The table below lists the isotopically pure lattice thermal conductivity at 300 K and elastic constant C11 of 8 crystals of two elements, as calculated with PET-OMAD-S in UPET.

| crystal | structure | lattice thermal conductivity at 300 K, single isotopes (W/(m K)) | C11 (GPa) |
|---|---|---|---|
| Si9C | I-4 | 59.8 | 176.79 |
| SiGe2 | I4_1/amd | 55.4 | 137.01 |
| GaF3 | R-3c | 8.7 | 83.01 |
| SrF2 | fluorite | 7.6 | 127.68 |
| CdTe | zinc blende | 7.1 | 51.54 |
| BaSe | rock salt | 6.1 | 89.51 |
| BaS | rock salt | 5.7 | 100.15 |
| Y2O3 | P-3m1 | 4.8 | 257.44 |

Of the crystals listed, Y2O3 has the highest elastic constant C11 (257.44 GPa), while CdTe has the lowest elastic constant C11 (51.54 GPa). No clear relation between the isotopically pure lattice thermal conductivity at 300 K and the elastic constant C11 can be seen in this table.